For 11 crystals of space group Pm-3n, the Poisson's ratio, lattice parameter a and bulk modulus were calculated with PET-OMat-S in UPET. The results are listed in the table below.

```
crystal  Poisson's ratio  a (Å)  bulk modulus (GPa)
Cr3Si              0.246  4.514                 237
Mo3Ge              0.287  4.955                 227
TiMo3              0.310  5.043                 204
V3Cu               0.312  4.703                 165
Hf3Ge              0.318  5.438                 107
CoMo3              0.323  4.876                 241
Ta3Ge              0.335  5.182                 180
Nb3Sb              0.346  5.319                 154
PtMo3              0.361  5.004                 247
Nb3Bi              0.381  5.397                 144
Nb3Al              0.404  5.213                 144
```

Sorted by lattice parameter a, the crystals fall roughly into the reverse order by bulk modulus. A larger lattice parameter a usually comes with a lower bulk modulus. Compare PtMo3 (lattice parameter a 5.004 Å, bulk modulus 247 GPa) with V3Cu (lattice parameter a 4.703 Å, bulk modulus 165 GPa). The lattice parameter a is larger for PtMo3, but the bulk modulus is higher, contrary to the tendency.